Using MACE, MACE-MPA-0 calculations were carried out for 17 crystals that contain titanium. The table holds their calculated maximum zone-centre phonon frequency without LO shift, mean nearest-neighbour distance and density. The mean atomic mass in the table was not a calculated result but followed from the formula.

<table>
<tr><th>crystal</th><th>structure</th><th>max. phonon at Γ, no LO shift (cm⁻¹)</th><th>mean nearest-neighbour distance (Å)</th><th>density (g/cm³)</th><th>mean atomic mass (u)</th></tr>
<tr><td>TiSiO4</td><td>I-4</td><td>963.54</td><td>1.664</td><td>2.007</td><td>23.3</td></tr>
<tr><td>TiGeO4</td><td>F-43m</td><td>934.00</td><td>1.759</td><td>2.209</td><td>30.7</td></tr>
<tr><td>Na2TiMoO6</td><td>P4/mmm</td><td>815.00</td><td>2.057</td><td>3.966</td><td>28.6</td></tr>
<tr><td>Ti4GeC3</td><td>P-43m</td><td>488.70</td><td>2.115</td><td>4.093</td><td>37.5</td></tr>
<tr><td>TiNbO4</td><td>Cmmm</td><td>578.25</td><td>2.008</td><td>4.917</td><td>34.1</td></tr>
<tr><td>Zr2Ti2Si3Ge</td><td>Pm</td><td>367.94</td><td>2.546</td><td>5.481</td><td>54.4</td></tr>
<tr><td>Ti2Cu</td><td>I4/mmm</td><td>283.86</td><td>2.702</td><td>5.746</td><td>53.1</td></tr>
<tr><td>HfTi3Se8</td><td>I-42m</td><td>258.29</td><td>2.530</td><td>5.907</td><td>79.5</td></tr>
<tr><td>ZrTiN</td><td>Pmn2_1</td><td>476.18</td><td>2.149</td><td>5.936</td><td>51.0</td></tr>
<tr><td>Ti3Nb2C2N3</td><td>R3m</td><td>645.90</td><td>2.162</td><td>6.361</td><td>39.5</td></tr>
<tr><td>ZrHfTiN3</td><td>P3m1</td><td>509.28</td><td>2.221</td><td>8.880</td><td>59.9</td></tr>
<tr><td>TiTa2NbV2C4</td><td>Pm</td><td>673.25</td><td>2.121</td><td>9.116</td><td>65.3</td></tr>
<tr><td>Hf2TiMoSi2</td><td>P2_1/m</td><td>351.81</td><td>2.614</td><td>9.214</td><td>92.8</td></tr>
<tr><td>Hf2Ti2NbN5</td><td>Imm2</td><td>540.38</td><td>2.177</td><td>9.469</td><td>61.6</td></tr>
<tr><td>TiRu2Ge</td><td>P4/mmm</td><td>284.15</td><td>2.630</td><td>9.495</td><td>80.7</td></tr>
<tr><td>TiTaGe</td><td>I4/mmm</td><td>246.60</td><td>2.663</td><td>9.639</td><td>100.5</td></tr>
<tr><td>TiAlPt4</td><td>F-43m</td><td>278.12</td><td>2.762</td><td>14.076</td><td>142.5</td></tr>
</table>

Where the mean nearest-neighbour distance was larger, the maximum zone-centre phonon frequency without LO shift was usually lower. Ti3Nb2C2N3 (mean nearest-neighbour distance 2.162 Å, maximum zone-centre phonon frequency without LO shift 645.90 cm⁻¹) and Ti4GeC3 (mean nearest-neighbour distance 2.115 Å, maximum zone-centre phonon frequency without LO shift 488.70 cm⁻¹) did not fit: the crystal with the larger mean nearest-neighbour distance had the higher maximum zone-centre phonon frequency without LO shift.